Listed below are the gap between filled and empty levels, substitution energy, distance to the site's neighbours and change in volume per atom of 14 calcium-doped crystals. None of the values is taken from experiment: each was calculated with HSE06, with the unnamed plane-wave code used for the runs.

| crystal | crystal structure | defect | gap between filled and empty levels (eV) | substitution energy (eV) | mean distance to neighbours (Å) | change in volume (%) |
|---|---|---|---|---|---|---|
| LiO | P6_3/mmc | Ca-doped, cell of 72 atoms | 0.00 | 1.497 | 2.260 | 3.59 |
| Cu2ZnSnS4 | I-42m | Ca-doped, cell of 32 atoms | 0.00 | -0.417 | 2.631 | 1.49 |
| YP5 | P2_1/m | Ca-doped, cell of 36 atoms | 0.00 | 1.886 | 3.033 | 0.44 |
| LiNbO3 | R3c | Ca-doped, cell of 40 atoms | 0.00 | -0.273 | 2.377 | 3.17 |
| ScN | rock salt | Ca-doped, cell of 54 atoms | 0.00 | 4.434 | 2.352 | 0.96 |
| ScNbO4 | P2/c | Ca-doped, cell of 24 atoms | 1.36 | 4.727 | 2.329 | 3.59 |
| SnS | Pnma | Ca-doped, cell of 32 atoms | 1.38 | -3.126 | 2.793 | -0.81 |
| CdS | wurtzite | Ca-doped, cell of 36 atoms | 2.30 | -2.444 | 2.689 | 1.12 |
| MgSe | wurtzite | Ca-doped, cell of 36 atoms | 3.60 | -0.867 | 2.797 | 1.68 |
| BaO | NiAs type | Ca-doped, cell of 36 atoms | 3.84 | -0.083 | 2.548 | -1.72 |
| BaTiO3 | R3m | Ca-doped, cell of 45 atoms | 4.06 | 0.221 | 2.795 | -1.36 |
| SrLu2O4 | Cmcm | Ca-doped, cell of 28 atoms | 4.75 | -0.151 | 2.508 | -1.23 |
| BaY2O4 | spinel | Ca-doped, cell of 56 atoms | 4.90 | -0.432 | 2.320 | -1.27 |
| SrSiO3 | cubic perovskite | Ca-doped, cell of 40 atoms | 4.97 | -0.392 | 2.547 | -0.81 |

The gap between filled and empty levels and the change in volume per atom are seen to move in opposite directions in most cases, so that crystals with a larger gap between filled and empty levels tend to show a smaller change in volume per atom. The trend does not hold for Ca-doped MgSe and Ca-doped YP5: although Ca-doped MgSe has the larger gap between filled and empty levels of the two (3.60 eV against 0.00 eV), its change in volume per atom of 1.68 % is larger than the 0.44 % of Ca-doped YP5.

The 3 crystals that contain barium have a mean gap between filled and empty levels of 4.27 eV, whereas the mean for the others is 1.67 eV. With gap between filled and empty levels values of 1.36 eV and 1.38 eV, Ca-doped ScNbO4 and Ca-doped SnS are nearly matched, but the change in volume per atom of Ca-doped ScNbO4 (3.59 %) differs clearly from that of Ca-doped SnS (-0.81 %). The defects considered carry no charge, and the atoms added or removed are exchanged with the pure elements.